For 7 crystals that contain tungsten, the shear modulus, minimum optical phonon frequency, mean nearest-neighbour distance and maximum zone-centre phonon frequency without LO shift were calculated with MACE-MPA-0 using MACE, and the results are collected below.

| crystal | structure | shear modulus (GPa) | min. optical phonon at Γ (cm⁻¹) | mean nearest-neighbour distance (Å) | max. phonon at Γ, no LO shift (cm⁻¹) |
|---|---|---|---|---|---|
| CrW2O9 | Cmmm | 69.0 | −464 | 1.8815 | 883.61 |
| HfWSn2O8 | Pmmm | 76.0 | 65 | 2.0906 | 677.84 |
| CoPtW2P2 | Pmn2_1 | 37.9 | 36 | 2.2555 | 405.81 |
| Nb2W2Si7Ge | Pm | 150.7 | 125 | 2.6170 | 376.81 |
| Pt2W3Si4 | C2/m | 80.1 | 76 | 2.5726 | 343.89 |
| Al7Ni3WMo | P312 | 55.4 | 84 | 2.6129 | 321.20 |
| TaCr2W2 | I4/mmm | 94.8 | 90 | 2.6435 | 255.79 |

Of all the crystals listed, Nb2W2Si7Ge comes out with the highest shear modulus (150.7 GPa), while CoPtW2P2 has the lowest (37.9 GPa). In general, where the minimum optical phonon frequency is higher, the shear modulus is higher too, with some exceptions. It does not hold for Al7Ni3WMo and HfWSn2O8. Here the crystal with the higher minimum optical phonon frequency, Al7Ni3WMo (84 cm⁻¹ against 65 cm⁻¹), is also the one whose shear modulus is lower (55.4 GPa against 76.0 GPa). A quick guide to reading the table: any frequency listed with a minus sign is really imaginary, and an imaginary frequency tells us the structure isn't stable in this form.